Calculation setup: PW91, code Quantum ESPRESSO. The table gives ionisation energy, band gap and electron affinity for 12 single layers. Structures were not relaxed at this level but taken from a PBEsol relaxation.

```
crystal,ionisation energy (eV),band gap (eV),electron affinity (eV)
GaS,6.341,2.57,3.77
GaSe,5.883,2.10,3.79
ZrNCl,6.688,1.95,4.74
SiGe5P6,5.678,1.77,3.91
ZrBrN,6.286,1.68,4.61
GaTe,5.346,1.51,3.83
SiGe10P12C,5.721,1.27,4.46
Bi3SbTe6,5.223,0.89,4.33
BiSbTeSe2,5.641,0.89,4.76
HfSeS,5.765,0.76,5.00
ZrIN,5.092,0.71,4.39
HfSnS4,6.559,0.30,6.26
```

The band gap of GaS is the largest in the set (2.57 eV), and that of HfSnS4 is the smallest (0.30 eV). Electron affinity and band gap run against each other here: a larger electron affinity mostly comes with a smaller band gap. Compare ZrNCl with Bi3SbTe6: electron affinity 4.74 eV against 4.33 eV, so ZrNCl has the larger electron affinity. Its band gap, 1.95 eV, is still larger than the 0.89 eV of Bi3SbTe6. The electron affinity of GaS (3.77 eV) is close to that of GaTe (3.83 eV). Their band gap values, 2.57 eV and 1.51 eV, are not.